### Maximum atomic spin moment, work function and surface energy of films with (001) faces that contain sulfur: calculated values

Please find below the maximum atomic spin moment, work function and surface energy of 6 films with (001) faces that contain sulfur, which I calculated with PBE in VASP 6.6.1.

| crystal | crystal structure | film | max. spin moment of an atom (μB) | work function (eV) | surface energy (J/m²) |
|---|---|---|---|---|---|
| V4GaS8(001) | F-43m | 14.6 Å | 1.41 | 5.14 | 0.280 |
| Ti2FeS4(001) | C2/m | 15.8 Å | 2.67 | 4.56 | 0.344 |
| KMnS2(001) | C2/c | 7.3 Å | 2.99 | 4.51 | 0.540 |
| NdS(001) | rock salt | 5.8 Å | 3.32 | 2.37 | 0.557 |
| MnS(001) | rock salt | 10.2 Å | 4.25 | 4.20 | 0.330 |
| EuS(001) | rock salt | 5.8 Å | 6.61 | 2.27 | 0.466 |

The work function and the maximum atomic spin moment tend to move in opposite directions: crystals with a larger work function mostly show a smaller maximum atomic spin moment. This does not hold for MnS(001) and NdS(001). The work function of MnS(001) is larger, at 4.20 eV against 2.37 eV, but its maximum atomic spin moment is larger, at 4.25 μB against 3.32 μB.